The table lists outward shift of the neighbours, defect formation energy and maximum shift of a host atom for 10 point defects in crystals that contain antimony, calculated with PET-OMat-S in UPET.

```
crystal,crystal structure,defect,mean outward shift of neighbours (Å),defect formation energy (eV),max. shift of a host atom (Å)
Ta2AgSb3,P-4m2,"Sb vacancy (5-fold site), cell of 23 atoms",0.10,3.32,0.137
In4SbAs2P,Cmmm,"Sb vacancy, cell of 31 atoms",0.05,-0.41,0.156
In6SbAs2P3,P-4m2,"In vacancy (site 3 of 3), cell of 23 atoms",-0.17,3.34,0.222
GeSb4Te4,P-3m1,"Te vacancy (6-fold site), cell of 35 atoms",-0.03,1.74,0.263
InAlSb2,Pmn2_1,"Sb-on-Al antisite, cell of 32 atoms",0.25,1.30,0.301
CoSbS,P2_13,"S vacancy, cell of 23 atoms",-0.04,2.74,0.359
Al2SbAs,C222,"Al vacancy (site 1 of 2), cell of 23 atoms",-0.18,2.97,0.504
GaIn2Sb3,P3m1,"Ga vacancy, cell of 23 atoms",-0.22,1.94,0.578
Al8Sb3AsP4,R3m,"Sb vacancy, cell of 31 atoms",-0.20,2.67,0.586
Al2GaSb3,P3m1,"Sb vacancy (next to 3 Al and 1 Ga), cell of 23 atoms",-0.05,3.01,0.824
```

The largest maximum shift of a host atom in the table belongs to the Sb vacancy in Al2GaSb3, at 0.824 Å. At the other end is the Sb vacancy in Ta2AgSb3, with 0.137 Å. In most pairs, the crystal with the larger maximum shift of a host atom has the smaller outward shift of the neighbours. The Sb-on-Al antisite in InAlSb2 and the Sb vacancy in In4SbAs2P go against this. The maximum shift of a host atom is 0.301 Å for the Sb-on-Al antisite in InAlSb2 and 0.156 Å for the Sb vacancy in In4SbAs2P, while the outward shift of the neighbours is 0.25 Å for the Sb-on-Al antisite in InAlSb2 and 0.05 Å for the Sb vacancy in In4SbAs2P, so the Sb-on-Al antisite in InAlSb2 has the larger outward shift of the neighbours despite its larger maximum shift of a host atom. Another case that does not fit is the S vacancy in CoSbS compared with the In vacancy in In6SbAs2P3. With 0.359 Å, the S vacancy in CoSbS has a larger maximum shift of a host atom than the In vacancy in In6SbAs2P3 with 0.222 Å, and still the outward shift of the neighbours of the S vacancy in CoSbS (-0.04 Å) is larger than that of the In vacancy in In6SbAs2P3 (-0.17 Å). Averaged over the 4 crystals that contain aluminium, the maximum shift of a host atom is 0.554 Å, against 0.286 Å for the rest. Here the defects carry no charge, and their energies refer to exchange of atoms with the pure elements.